Point defects in crystals that contain zinc: gap between filled and empty levels and distance to the site's neighbours from calculation

The values in the table are the gap between filled and empty levels and distance to the site's neighbours of 9 point defects in crystals that contain zinc, each calculated with r2SCAN0 in the unnamed code.

```
crystal	crystal structure	defect	gap between filled and empty levels (eV)	mean distance to neighbours (Å)
ZnGeAs2	I-42d	Pb-doped, cell of 40 atoms	1.81	2.6418
ZnSnO3	R-3	Se-doped, cell of 40 atoms	2.69	2.4691
ZnTe	P6_422	Cd-doped, cell of 24 atoms	2.29	2.8192
ZnS	P6_3mc	Hg-doped, cell of 32 atoms	4.05	2.4966
ZnCu2SiTe4	I-42m	Hg-doped, cell of 32 atoms	1.80	2.7984
InGaZnO4	R3m	Cr-doped, cell of 28 atoms	4.44	2.0369
ZnCdSi2As4	I-4	Hg-doped, cell of 64 atoms	2.64	2.6160
Cu2ZnSnS4	I-4	Ru-doped, cell of 40 atoms	1.84	2.3393
ZnGa2O4	spinel	Cd-doped, cell of 56 atoms	5.56	2.0986
```

The largest distance to the site's neighbours belonged to Cd-doped ZnTe (2.8192 Å), the smallest to Cr-doped InGaZnO4 (2.0369 Å). The distance to the site's neighbours and the gap between filled and empty levels tended to move in opposite directions in this table. A counterexample came from Cd-doped ZnTe and Pb-doped ZnGeAs2: with 2.8192 Å the distance to the site's neighbours of Cd-doped ZnTe was larger than the 2.6418 Å of Pb-doped ZnGeAs2, but its gap between filled and empty levels of 2.29 eV was larger than 1.81 eV. For the 3 crystals that contain oxygen, the average distance to the site's neighbours was 2.2015 Å. The remaining crystals averaged 2.6185 Å.